Elastic constant C12, mean nearest-neighbour distance and Young's modulus across crystals of space group Fm-3m

For 12 crystals of space group Fm-3m we calculated the elastic constant C12, mean nearest-neighbour distance and Young's modulus with PET-OMAD-S in UPET, and the results are gathered in the table below. Unlike the other columns, the mean atomic mass comes straight from the formula rather than from the calculations.

```json
[
  {"crystal": "NaPF6", "C12 (GPa)": 6, "mean nearest-neighbour distance (Å)": 1.71, "Young's modulus (GPa)": 24.94, "mean atomic mass (u)": 21},
  {"crystal": "Li6MgCl8", "C12 (GPa)": 18, "mean nearest-neighbour distance (Å)": 2.51, "Young's modulus (GPa)": 45.89, "mean atomic mass (u)": 23},
  {"crystal": "Sr2RuH6", "C12 (GPa)": 24, "mean nearest-neighbour distance (Å)": 1.92, "Young's modulus (GPa)": 74.84, "mean atomic mass (u)": 31},
  {"crystal": "Cs2NaScF6", "C12 (GPa)": 27, "mean nearest-neighbour distance (Å)": 2.28, "Young's modulus (GPa)": 52.27, "mean atomic mass (u)": 45},
  {"crystal": "Zr8C7N", "C12 (GPa)": 89, "mean nearest-neighbour distance (Å)": 2.33, "Young's modulus (GPa)": 361.58, "mean atomic mass (u)": 52},
  {"crystal": "Li3Au", "C12 (GPa)": 35, "mean nearest-neighbour distance (Å)": 2.69, "Young's modulus (GPa)": 32.80, "mean atomic mass (u)": 54},
  {"crystal": "Na6CdBr8", "C12 (GPa)": 8, "mean nearest-neighbour distance (Å)": 2.88, "Young's modulus (GPa)": 25.51, "mean atomic mass (u)": 59},
  {"crystal": "K3Sb", "C12 (GPa)": 12, "mean nearest-neighbour distance (Å)": 3.63, "Young's modulus (GPa)": 17.39, "mean atomic mass (u)": 60},
  {"crystal": "Ba2SbPS6", "C12 (GPa)": 33, "mean nearest-neighbour distance (Å)": 2.54, "Young's modulus (GPa)": 94.83, "mean atomic mass (u)": 62},
  {"crystal": "K2InAgBr6", "C12 (GPa)": 18, "mean nearest-neighbour distance (Å)": 2.91, "Young's modulus (GPa)": 25.73, "mean atomic mass (u)": 78},
  {"crystal": "Rb2InAgBr6", "C12 (GPa)": 17, "mean nearest-neighbour distance (Å)": 2.92, "Young's modulus (GPa)": 27.78, "mean atomic mass (u)": 87},
  {"crystal": "Cs2InAgBr6", "C12 (GPa)": 18, "mean nearest-neighbour distance (Å)": 2.93, "Young's modulus (GPa)": 27.17, "mean atomic mass (u)": 97}
]
```

The Young's modulus ranges from 17.39 GPa for K3Sb up to 361.58 GPa for Zr8C7N. As a rule of thumb for this table, a higher elastic constant C12 goes along with a higher Young's modulus, though not in every case. Li3Au and Sr2RuH6 break the pattern: Li3Au has the higher elastic constant C12 of the two (35 GPa versus 24 GPa), and still its Young's modulus (32.80 GPa) is lower than that of Sr2RuH6 (74.84 GPa). Moving down the group in the series K2InAgBr6 25.73 GPa, Rb2InAgBr6 27.78 GPa, Cs2InAgBr6 27.17 GPa, the Young's modulus does not change monotonically.